# Table of crystals of space group Pm-3m with their formation energy, minimum optical phonon frequency, lattice parameter a and density of states near the Fermi level

The table below lists the formation energy, minimum optical phonon frequency, lattice parameter a and density of states near the Fermi level of 6 crystals of space group Pm-3m, all calculated with BLYP in SIESTA 5.4.2.

```
crystal  formation energy (eV/atom)  min. optical phonon at Γ (cm⁻¹)   a (Å)  DOS within 0.2 eV of the Fermi level (states/eV per atom)
Ca3MgO                      -1.2899                              144  5.0034                                                        0.6
Sr3MgO                      -1.2269                               87  5.3553                                                        0.8
Ba3MgO                      -1.1622                               55  5.6772                                                        0.9
Mg3ZnN                      -0.5287                              148  4.3216                                                        0.3
ZnNi3N                      -0.2092                              126  3.8114                                                        0.7
ZnCd3N                       0.3950                              -28  4.6567                                                        0.5
```

As a rule, a larger lattice parameter a goes along with a higher density of states near the Fermi level in this table, though it doesn't hold for every pair. One exception is ZnCd3N compared with ZnNi3N: the lattice parameter a of ZnCd3N is larger (4.6567 Å against 3.8114 Å), but its density of states near the Fermi level is lower, at 0.5 states/eV per atom against 0.7 states/eV per atom. The 3 crystals that contain oxygen have a mean density of states near the Fermi level of 0.8 states/eV per atom. The rest come to 0.5 states/eV per atom.

One thing to keep in mind with these phonon frequencies: the negative ones stand for imaginary frequencies, which point to the structure being unstable in this form.